**Table of band gaps for crystals of two elements**

We calculated the band gaps of 12 crystals of two elements with PBEsol+D3(BJ), using SIESTA, and collected the results in this table. Before these calculations, all structures had been relaxed with PBE. The mean atomic mass column comes straight from the chemical formula, not from the calculations.

| crystal | structure | mean atomic mass (u) | band gap (eV) |
|---|---|---|---|
| GaP | zinc blende | 50 | 1.54 |
| CdTe | zinc blende | 120 | 0.60 |
| SiO2 | P6_3/mmc | 20 | 5.92 |
| AlN | wurtzite | 20 | 4.13 |
| InSb | wurtzite | 118 | 0.00 |
| Al2O3 | Pna2_1 | 20 | 4.67 |
| AlAs | zinc blende | 51 | 1.46 |
| Ga2O3 | R-3c | 37 | 2.23 |
| HgTe | P3_121 | 164 | 0.52 |
| AlN | zinc blende | 20 | 3.17 |
| SiC | R3m | 20 | 1.74 |
| GaN | zinc blende | 42 | 1.58 |

Crystals with a higher mean atomic mass tend to have a smaller band gap. CdTe and InSb go against the trend. With 120 u against 118 u, CdTe has the higher mean atomic mass, yet its band gap of 0.60 eV is larger than the 0.00 eV of InSb. On average, the band gap is 4.27 eV for the 3 crystals that contain oxygen and 1.64 eV for the rest. The band gap ranges from 0.00 eV for InSb up to 5.92 eV for SiO2. Band gaps from PBEsol+D3(BJ) tend to be smaller than those found by measurement.